For 18 films that contain phosphorus, the table gives the electron affinity, ionisation energy and band gap as calculated with PW91 in GPAW 26.7.0. All structures come from a prior relaxation with PBEsol.

```
crystal,crystal structure,film,electron affinity (eV),ionisation energy (eV),band gap (eV)
GaPO4(100),I-4,7.4 Å,5.4,8.62,3.2
Li3PS4(100),I-42m,8.3 Å,3.7,5.80,2.1
GaAlP2(010),Pmc2_1,6.7 Å,3.8,5.56,1.8
Ga2AsP(11-20),R3m,3.9 Å,3.6,5.32,1.8
Al3GaSb3P(010),Cm,4.2 Å,3.5,5.07,1.5
ZnP2(001),P4_12_12,13.8 Å,3.6,5.04,1.5
AlInP2(11-20),P3m1,18.0 Å,4.0,5.29,1.3
InP(110),–,"8 Å, P at the surface",4.0,5.26,1.3
Ga2PN(11-20),P3m1,7.0 Å,4.2,5.37,1.2
In2AsP(110),–,"8 Å, As at the surface",3.8,4.94,1.1
Al2Ga2In2As3P3(100),–,"8 Å, P at the surface",4.2,5.26,1.1
GaInAsP(11-20),P3m1,6.1 Å,4.3,5.34,1.0
Al2AsP(11-20),R3m,13.8 Å,4.5,5.39,0.9
In3As2P(010),Imm2,19.2 Å,4.2,4.82,0.6
Zn2Si2Sb2AsP(11-20),–,"8 Å, P at the surface",4.6,4.99,0.4
AlGa2As2P(100),I-4m2,5.9 Å,5.0,5.25,0.3
In2PN(110),–,"8 Å, N at the surface",4.7,4.87,0.2
In2BiP(110),–,"8 Å, Bi at the surface",3.5,3.62,0.1
```

The table shows a tendency for band gap and ionisation energy to rise together. One departure is seen for Al3GaSb3P(010), whose band gap of 1.5 eV is larger than the 0.9 eV of Al2AsP(11-20), while its ionisation energy of 5.07 eV is lower than the 5.39 eV of Al2AsP(11-20). GaPO4(100) shows the largest band gap in the table, at 3.2 eV, while In2BiP(110) has the smallest, at 0.1 eV.